The following table contains 9 crystals of space group I-4 that contain selenium. For each, the Young's modulus, transverse speed of sound and lattice parameter a were computed with PBE in the unnamed code.

```json
[
  {"crystal": "Ga2HgSe4", "Young's modulus (GPa)": 45.97, "transverse speed of sound (km/s)": 1.8, "a (Å)": 5.8731},
  {"crystal": "GaInCdSe4", "Young's modulus (GPa)": 41.46, "transverse speed of sound (km/s)": 1.8, "a (Å)": 5.8586},
  {"crystal": "ZnAlInSe4", "Young's modulus (GPa)": 49.85, "transverse speed of sound (km/s)": 2.1, "a (Å)": 5.6415},
  {"crystal": "ZnIn2Se4", "Young's modulus (GPa)": 42.37, "transverse speed of sound (km/s)": 1.8, "a (Å)": 5.8095},
  {"crystal": "ZnAlGaSe4", "Young's modulus (GPa)": 58.83, "transverse speed of sound (km/s)": 2.3, "a (Å)": 5.6197},
  {"crystal": "ZnAl2Se4", "Young's modulus (GPa)": 59.85, "transverse speed of sound (km/s)": 2.4, "a (Å)": 5.6266},
  {"crystal": "KIn2AgSe4", "Young's modulus (GPa)": 15.12, "transverse speed of sound (km/s)": 1.1, "a (Å)": 6.8125},
  {"crystal": "In2CuAgSe4", "Young's modulus (GPa)": 46.64, "transverse speed of sound (km/s)": 1.8, "a (Å)": 6.0063},
  {"crystal": "AlInCu2Se4", "Young's modulus (GPa)": 64.73, "transverse speed of sound (km/s)": 2.2, "a (Å)": 5.7548}
]
```

The largest lattice parameter a in the table belongs to KIn2AgSe4 (6.8125 Å), the smallest to ZnAlGaSe4 (5.6197 Å). As a rule, the crystals whose transverse speed of sound is higher are those whose lattice parameter a is smaller. The tendency is not without exceptions. Not every pair follows the trend, however. ZnAl2Se4 has a higher transverse speed of sound than ZnAlGaSe4, with 2.4 km/s compared with 2.3 km/s, but its lattice parameter a of 5.6266 Å is larger than the 5.6197 Å of ZnAlGaSe4. The mean lattice parameter a is 5.6607 Å for the 4 crystals that contain aluminium and 6.0720 Å for all other crystals in the table.